This table covers 8 films with (001) faces. Its columns hold the surface energy, mean nearest-neighbour distance, density of states near the Fermi level and work function, which we obtain from PBE calculations in CP2K.

```
crystal        crystal structure    film  surface energy (J/m²)  mean nearest-neighbour distance (Å)  DOS within 0.2 eV of the Fermi level (states/eV per atom)  work function (eV)
TiCu(001)                 P4/nmm  17.8 Å                   2.55                                 2.61                                                      0.974               3.607
HfC(001)               rock salt   4.6 Å                   1.87                                 2.21                                                      0.113               3.090
PtIr3(001)                  Pmmn  10.9 Å                   2.97                                 2.66                                                      1.262               4.946
Ti2NbCN2(001)               Immm   4.6 Å                   2.50                                 2.10                                                      0.446               3.063
NiSi(001)                   Pmmn   9.4 Å                   1.51                                 2.30                                                      0.294               4.083
ReMo2(001)                  Fmmm  19.9 Å                   2.95                                 2.68                                                      1.006               4.233
TiN(001)               rock salt   6.4 Å                   1.28                                 2.06                                                      0.398               2.956
SrRuO3(001)                 Pnma   8.3 Å                   1.06                                 2.06                                                      0.958               4.623
```

Crystals with a larger mean nearest-neighbour distance mostly have a higher surface energy as well. The tendency fails for NiSi(001) against Ti2NbCN2(001): the mean nearest-neighbour distance of NiSi(001) is larger (2.30 Å versus 2.10 Å), and still its surface energy is lower (1.51 J/m² versus 2.50 J/m²). The surface energy is highest for PtIr3(001) and lowest for SrRuO3(001): 2.97 J/m² against 1.06 J/m².